Here are 12 crystals that contain indium. The columns show c-axis lattice thermal conductivity at 300 K, volume per atom, formation energy and density. These are calculated values. The method is PET-OMat-S, and the program is UPET.

```
crystal            c-axis lattice thermal conductivity at 300 K (W/(m K))  volume per atom (Å³)  formation energy (eV/atom)  density (g/cm³)
GaIn2N3 (I-4m2)                                                     52.55                14.552                     -0.1047            6.493
ScInN2 (P-4m2)                                                      39.05                15.377                     -0.8071            5.070
InN (wurtzite)                                                     118.36                16.087                      0.0319            6.649
Al3InP4 (P-4m2)                                                     16.22                22.122                     -0.5188            2.999
Ga3InP4 (P-4m2)                                                     32.80                22.183                     -0.3573            4.191
In3P2N (I-4m2)                                                      22.70                22.534                     -0.0367            5.163
Ga3InAs2P2 (P3m1)                                                    9.26                23.693                     -0.2972            4.694
Al5InAs6 (P3m1)                                                     12.54                24.473                     -0.4205            3.954
InTlS2 (R-3m)                                                        0.74                24.875                     -0.5338            6.397
GaIn2AsP2 (I-4m2)                                                   13.89                25.470                     -0.2593            4.740
AlGaInAs3 (P3m1)                                                    12.37                25.599                     -0.3186            4.717
Al2In3As5 (I-4m2)                                                    8.21                27.030                     -0.3149            4.749
```

The volume per atom and the c-axis lattice thermal conductivity at 300 K tend to move in opposite directions. A larger volume per atom usually comes with a lower c-axis lattice thermal conductivity at 300 K. Not every pair fits. GaIn2AsP2 has the larger volume per atom, 25.470 Å³ compared with 23.693 Å³ for Ga3InAs2P2. Its c-axis lattice thermal conductivity at 300 K, 13.89 W/(m K), is higher than the 9.26 W/(m K) of Ga3InAs2P2. Among these crystals, InN has the highest c-axis lattice thermal conductivity at 300 K. InTlS2 has the lowest one. Averages help here. The 4 crystals that contain nitrogen reach a mean c-axis lattice thermal conductivity at 300 K of 58.16 W/(m K). The rest give a mean of 13.25 W/(m K).